# Films with (111) faces compared by density of states near the Fermi level, work function, mean nearest-neighbour distance and surface energy

The table lists the density of states near the Fermi level, work function, mean nearest-neighbour distance and surface energy of 13 films with (111) faces, calculated with PBEsol in VASP.

| crystal | crystal structure | film | DOS within 0.2 eV of the Fermi level (states/eV per atom) | work function (eV) | mean nearest-neighbour distance (Å) | surface energy (J/m²) |
|---|---|---|---|---|---|---|
| Fe3W(111) | Cu3Au type | 6.2 Å | 1.3 | 5.3 | 2.488 | 3.122 |
| TaCo3(111) | Cu3Au type | 10.5 Å | 1.4 | 5.0 | 2.488 | 3.076 |
| AgW3(111) | Cu3Au type | 9.2 Å | 0.9 | 5.2 | 2.708 | 2.713 |
| Co(111) | fcc | 14.0 Å | 1.1 | 5.2 | 2.417 | 2.492 |
| Ru2P(111) | antifluorite | 12.7 Å | 1.3 | 4.8 | 2.360 | 2.076 |
| FePt3(111) | Cu3Au type | 6.7 Å | 1.0 | 5.5 | 2.679 | 1.919 |
| Ni3Ge(111) | Cu3Au type | 6.1 Å | 1.3 | 4.9 | 2.460 | 1.894 |
| CoSi2(111) | fluorite | 6.2 Å | 0.6 | 5.2 | 2.275 | 1.667 |
| AgPt3(111) | Cu3Au type | 4.5 Å | 1.3 | 5.4 | 2.716 | 1.615 |
| Cu(111) | fcc | 12.3 Å | 0.3 | 5.0 | 2.513 | 1.587 |
| TiAl2(111) | fluorite | 17.8 Å | 0.8 | 4.5 | 2.634 | 1.390 |
| Au(111) | bcc | 7.5 Å | 0.3 | 5.2 | 2.728 | 1.250 |
| LaTl3(111) | Cu3Au type | 5.5 Å | 0.7 | 3.4 | 3.117 | 0.709 |

For most crystals, the higher the density of states near the Fermi level, the higher the surface energy. AgPt3(111) and AgW3(111) go against this. AgPt3(111) has the higher density of states near the Fermi level (1.3 states/eV per atom against 0.9 states/eV per atom), yet its surface energy, 1.615 J/m², is lower than that of AgW3(111), 2.713 J/m².